For 8 crystals of two elements, the band gaps were calculated with HISS using the unnamed plane-wave code and are given below. Before the calculations, each crystal structure was relaxed with r2SCAN. Unlike the other columns, the mean atomic mass comes directly from the formula, not from the calculations.

```
crystal            band gap (eV)  mean atomic mass (u)
GaAs (wurtzite)             1.71                 72.32
GaSb (wurtzite)             0.92                 95.74
PtAs (NiAs type)            0.00                135.00
AlN (rock salt)             6.96                 20.49
SnC (zinc blende)           2.08                 65.36
AuPd (R-3m)                 0.00                151.69
HfN (NiAs type)             0.00                 96.25
AgPd (R-3m)                 0.00                107.15
```

In most cases, the band gap is smaller where the mean atomic mass is higher.